Here you find 11 crystals that contain oxygen with their formation energy, maximum zone-centre phonon frequency without LO shift and minimum optical phonon frequency, each calculated with vdW-DF-cx in SIESTA 5.4.2.

```
crystal    structure  formation energy (eV/atom)  max. phonon at Γ, no LO shift (cm⁻¹)  min. optical phonon at Γ (cm⁻¹)
AlInO3          R-3c                       -2.52                                 704.4                             -116
ZnCdSnO4        Pmma                       -1.55                                 662.9                              -28
GeSnO2        P4/nmm                       -1.28                                 521.2                               48
TaSbO5          Pmma                       -1.98                                 944.3                             -121
WMoO6           P4mm                       -2.15                                1009.2                             -127
MgCuO2         P-6m2                       -1.71                                 518.2                              214
CdSnO2          P4mm                       -1.10                                 465.6                              113
Cu3AgO2         R-3m                       -0.35                                 624.5                               61
Ba3Mo2O7      I4/mmm                       -2.78                                 611.5                               76
BaCaHf2O6       Amm2                       -3.68                                 798.4                              -87
MgPbO2          P4mm                       -1.75                                 535.4                              183
```

The minimum optical phonon frequency ranges from -127 cm⁻¹ for WMoO6 up to 214 cm⁻¹ for MgCuO2. Sort the table by maximum zone-centre phonon frequency without LO shift, and the minimum optical phonon frequency mostly decreases along it.

Compare Ba3Mo2O7 and GeSnO2: the maximum zone-centre phonon frequency without LO shift is 611.5 cm⁻¹ for Ba3Mo2O7 and 521.2 cm⁻¹ for GeSnO2, while the minimum optical phonon frequency is 76 cm⁻¹ and 48 cm⁻¹. So Ba3Mo2O7 has the higher maximum zone-centre phonon frequency without LO shift but a higher minimum optical phonon frequency. GeSnO2 (521.2 cm⁻¹) and MgCuO2 (518.2 cm⁻¹) hardly differ in maximum zone-centre phonon frequency without LO shift. Their minimum optical phonon frequency values, 48 cm⁻¹ and 214 cm⁻¹, differ clearly. The table reports imaginary phonon frequencies with a minus sign. When a mode has an imaginary frequency, the structure is not stable as given.